# Comparing mean nearest-neighbour distance and surface energy across films with (001) faces

The table lists the mean nearest-neighbour distance and surface energy of 19 films with (001) faces. All values were calculated with rigid-ion Morse in LAMMPS.

| crystal | crystal structure | film | mean nearest-neighbour distance (Å) | surface energy (J/m²) |
|---|---|---|---|---|
| MgZnO2(001) | I4_1/amd | 10.6 Å | 2.083 | 1.1 |
| ScAlO3(001) | C2/m | 19.2 Å | 1.885 | 1.3 |
| SnO2(001) | P4_2/mnm | 6.4 Å | 1.945 | 2.4 |
| Ba2SnO4(001) | I4/mmm | 20.2 Å | 2.260 | 0.6 |
| MgSiO3(001) | C2/m | 5.6 Å | 1.660 | 1.4 |
| ZrSiO4(001) | I4_1/a | 7.8 Å | 1.717 | 1.7 |
| Sr2TiO4(001) | I4/mmm | 6.3 Å | 2.183 | 0.7 |
| CaO(001) | rock salt | 19.4 Å | 2.387 | 0.8 |
| MgO(001) | rock salt | 16.8 Å | 2.117 | 1.1 |
| ZrO2(001) | I4_1/amd | 10.7 Å | 2.088 | 1.7 |
| SiGeO4(001) | P-42_1m | 5.6 Å | 1.653 | 1.2 |
| ZrTiO4(001) | P2/c | 5.1 Å | 1.938 | 1.4 |
| SrO(001) | rock salt | 7.7 Å | 2.573 | 0.6 |
| Al4GeO8(001) | C2/m | 22.8 Å | 1.753 | 2.4 |
| CaTiO3(001) | Pnma | 10.7 Å | 1.993 | 1.7 |
| MgTi2O5(001) | Cmcm | 5.1 Å | 1.817 | 1.4 |
| Ba2ZnO3(001) | C2/c | 12.4 Å | 2.190 | 0.9 |
| CaSnO3(001) | Pnma | 8.4 Å | 2.074 | 1.8 |
| GeO2(001) | P4_2/mnm | 8.7 Å | 1.782 | 2.5 |

The 3 crystals that contain germanium have a mean surface energy of 2.0 J/m². For the rest, the mean is 1.3 J/m². In most cases, a higher surface energy goes with a smaller mean nearest-neighbour distance. There may be exceptions. SnO2(001) and SiGeO4(001) go against this trend. The surface energy of SnO2(001) is higher (2.4 J/m² against 1.2 J/m²). But its mean nearest-neighbour distance is larger (1.945 Å against 1.653 Å).